Below are calculated distance to the site's neighbours and change in volume per atom for 9 point defects in crystals that contain carbon. Method: PBEsol, program: GPAW 26.7.0.

```
crystal,crystal structure,defect,mean distance to neighbours (Å),change in volume (%)
VAlC2,P6_3mc,6.25% N,1.96,-0.75
HfC,P6_3mc,6.25% V,1.96,1.23
HfSiC2,P3m1,25% N,1.98,-1.18
SiC,wurtzite,"25% Al, −0.5% biaxial strain in the (0001) plane",1.99,3.53
Ge5C3,Cm,16.7% As,2.00,8.94
CoCO3,R-3c,"In-doped, cell of 40 atoms",2.15,2.62
Ge7C,P-43m,"Si-doped, cell of 32 atoms",2.46,3.08
Hf2TlC,P6_3/mmc,25% S,2.47,3.13
TiTa3C4,C2/m,25% S,2.49,11.02
```

Change in volume per atom and distance to the site's neighbours tend to move together here. The crystals with a larger change in volume per atom mostly show a larger distance to the site's neighbours. SiC with 25% Al and In-doped CoCO3 go against this. SiC with 25% Al has the larger change in volume per atom of the two (3.53 % against 2.62 %), yet its distance to the site's neighbours is smaller: 1.99 Å against 2.15 Å.